Films with (110) faces: calculated electron affinity and minimum direct gap

The following table reports calculated electron affinity and minimum direct gap for 7 films with (110) faces, obtained with HSE06 in VASP. The geometries underlying these results were relaxed with PBEsol in a preceding step.

```
crystal    crystal structure                     film  electron affinity (eV)  minimum direct gap (eV)
KH(110)            rock salt                    7.9 Å                    0.87                    3.700
SrO(110)           rock salt                    9.1 Å                    1.31                    2.624
GaAs(110)        zinc blende                    4.0 Å                    3.39                    2.513
NaI(110)           rock salt                    9.1 Å                    2.12                    4.283
HgSe(110)        zinc blende                   10.9 Å                    4.70                    1.014
CdSe(110)        zinc blende                    8.6 Å                    3.95                    2.322
AgCl(110)                  –  10 Å, Ag at the surface                    4.01                    2.488
```

For the majority of entries, a crystal whose electron affinity is larger than that of another has a smaller minimum direct gap. For NaI(110) and KH(110) the trend is reversed: NaI(110) has the larger electron affinity of the two (2.12 eV against 0.87 eV), while its minimum direct gap is larger (4.283 eV against 3.700 eV). Among the crystals considered, HgSe(110) has the largest electron affinity (4.70 eV), whereas KH(110) has the smallest electron affinity (0.87 eV).